For 15 films that contain nitrogen, the density of states near the Fermi level, surface energy and mean nearest-neighbour distance were calculated with PBEsol in VASP 6.6.1. The results are given below.

| crystal | crystal structure | film | DOS within 0.2 eV of the Fermi level (states/eV per atom) | surface energy (J/m²) | mean nearest-neighbour distance (Å) |
|---|---|---|---|---|---|
| Ta2NbN3(10-10) | P-62m | 4.5 Å | 0.970 | 3.643 | 2.003 |
| Hf4CN(100) | Cmmm | 7.5 Å | 0.794 | 2.623 | 2.213 |
| ZrMoN2(11-20) | P-6m2 | 7.5 Å | 0.715 | 1.842 | 2.094 |
| NbVCN(11-20) | P3m1 | 8.7 Å | 0.709 | 2.888 | 2.020 |
| Mo2N(10-11) | R-3m | 9.8 Å | 0.665 | 2.597 | 2.087 |
| TaNbCN(11-20) | R-3m | 4.7 Å | 0.609 | 3.100 | 2.138 |
| TiMoN2(10-10) | P-3m1 | 7.4 Å | 0.577 | 2.304 | 2.068 |
| TaNbN2(100) | Imm2 | 7.3 Å | 0.525 | 3.319 | 2.130 |
| ZrTi4N5(001) | I4/m | 6.5 Å | 0.441 | 1.433 | 2.050 |
| TaMoN2(11-20) | P3m1 | 9.2 Å | 0.383 | 1.314 | 1.978 |
| ZrTiN2(11-20) | R-3m | 9.3 Å | 0.371 | 2.781 | 2.086 |
| Ti3CN2(001) | I4/mmm | 12.7 Å | 0.356 | 1.342 | 2.079 |
| Ti4CN3(110) | P4/mmm | 6.3 Å | 0.338 | 1.539 | 2.050 |
| AlBSbN(11-20) | R3m | 5.1 Å | 0.240 | 0.725 | 1.764 |
| HfTiRuN3(010) | Imm2 | 6.2 Å | 0.149 | 1.326 | 2.025 |

Ta2NbN3(10-10) shows the highest density of states near the Fermi level in the table (0.970 states/eV per atom). The lowest density of states near the Fermi level belongs to HfTiRuN3(010) (0.149 states/eV per atom). Crystals with a higher density of states near the Fermi level tend to have a higher surface energy as well, though not without exception.

ZrMoN2(11-20) is an exception to this: its density of states near the Fermi level is higher than that of TaNbN2(100) (0.715 states/eV per atom against 0.525 states/eV per atom), yet its surface energy is lower (1.842 J/m² against 3.319 J/m²). Averaged over the 6 crystals that contain titanium, the density of states near the Fermi level is 0.372 states/eV per atom. For the rest of the table the mean is 0.623 states/eV per atom.